# Crystals that contain molybdenum, bulk moduli

The 14 crystals that contain molybdenum in the table are listed with their bulk moduli. These were obtained from calculations with LDA in the unnamed plane-wave code. The mean atomic mass requires no calculation beyond the formula.

| crystal | structure | mean atomic mass (u) | bulk modulus (GPa) |
|---|---|---|---|
| MoN2 | P4/mbm | 41 | 393 |
| MoP | P-6m2 | 63 | 242 |
| Mo2N | I4_1/amd | 69 | 330 |
| MoGe2 | I4/mmm | 80 | 188 |
| Mo3Ge | Pm-3n | 90 | 269 |
| ZrMo2 | Fd-3m | 94 | 212 |
| MoTc3 | I4/mmm | 97 | 323 |
| MoTc3 | Pm-3m | 97 | 323 |
| MoRh | P-6m2 | 99 | 306 |
| MoPt | Pmma | 146 | 321 |
| MoPt | P-6m2 | 146 | 311 |
| MoIr3 | P6_3/mmc | 168 | 389 |
| MoPt3 | Pmm2 | 170 | 313 |
| MoPt3 | R-3m | 170 | 302 |

The bulk modulus ranges from 188 GPa for MoGe2 to 393 GPa for MoN2. Between the mean atomic mass and the bulk modulus there is no clear relation in this data. The mean atomic mass is almost equal for MoIr3 and MoPt3 (R-3m), at 168 u and 170 u. Their bulk modulus differs clearly: 389 GPa against 302 GPa.